Computed values of band gap and ionisation energy across films with (11-20) faces that contain germanium

The following table contains 8 films with (11-20) faces that contain germanium. For each, the band gap and ionisation energy were computed with HSE06@PBE in GPAW. All calculations were performed on structures that had been relaxed beforehand with r2SCAN.

| crystal | crystal structure | film | band gap (eV) | ionisation energy (eV) |
|---|---|---|---|---|
| MgGeN2(11-20) | R3m | 4.8 Å | 1.806 | 6.0 |
| Si4GeSn(11-20) | P3m1 | 4.0 Å, H-capped | 2.701 | 5.4 |
| Si3Ge2Sn(11-20) | P3m1 | 4.0 Å, H-capped | 2.721 | 5.4 |
| SiGe(11-20) | wurtzite | 7.9 Å, H-capped | 2.325 | 5.1 |
| GeTe(11-20) | R3m | 10.4 Å | 1.020 | 5.0 |
| Si3Ge(11-20) | R3m | 11.6 Å, H-capped | 1.553 | 4.9 |
| GeSnTeSe(11-20) | R3m | 10.5 Å | 0.864 | 4.9 |
| SiGe3(11-20) | R3m | 7.9 Å, H-capped | 1.791 | 4.8 |

A higher ionisation energy mostly goes together with a larger band gap in this table. Not every pair follows the trend, however. GeTe(11-20) has a higher ionisation energy than SiGe3(11-20), with 5.0 eV compared with 4.8 eV, but its band gap of 1.020 eV is smaller than the 1.791 eV of SiGe3(11-20). The highest ionisation energy in the table belongs to MgGeN2(11-20) (6.0 eV), the lowest to SiGe3(11-20) (4.8 eV).